### Calculated gap between filled and empty levels and maximum atomic spin moment of chlorine-doped crystals

Listed below are 13 chlorine-doped crystals and their gap between filled and empty levels and maximum atomic spin moment, each computed in VASP 6.6.1 with r2SCAN.

```
crystal    crystal structure                             defect  gap between filled and empty levels (eV)  max. spin moment of an atom (μB)
Na4SeSO8                F222         Cl-doped, cell of 28 atoms                                     1.002                             0.211
VTl3Se4                I-43m         Cl-doped, cell of 32 atoms                                     0.000                             1.210
ZrSe2                 Pca2_1         Cl-doped, cell of 24 atoms                                     0.000                             0.160
SbAsO4                     –  Cl-doped, sheet, cell of 24 atoms                                     1.094                             0.262
Li3NbS4                P-43m         Cl-doped, cell of 32 atoms                                     0.000                             0.651
BaWO4                 I4_1/a         Cl-doped, cell of 24 atoms                                     1.324                             0.702
CaTiGeO5                C2/c         Cl-doped, cell of 32 atoms                                     0.065                             0.494
RuS2                    Pa-3         Cl-doped, cell of 24 atoms                                     0.000                             0.311
LiNO3                   R-3c         Cl-doped, cell of 30 atoms                                     1.517                             0.311
MgZnW2O8                  P2         Cl-doped, cell of 24 atoms                                     0.939                             0.778
Na2MgC2O6                R-3         Cl-doped, cell of 44 atoms                                     2.519                             0.339
LuScSi2O7                 C2         Cl-doped, cell of 33 atoms                                     0.076                             0.633
TiO2                    Pbcn         Cl-doped, cell of 24 atoms                                     0.143                             0.394
```

No tendency linking the gap between filled and empty levels to the maximum atomic spin moment could be identified from these data. The maximum atomic spin moments range from 0.160 μB for Cl-doped ZrSe2 to 1.210 μB for Cl-doped VTl3Se4.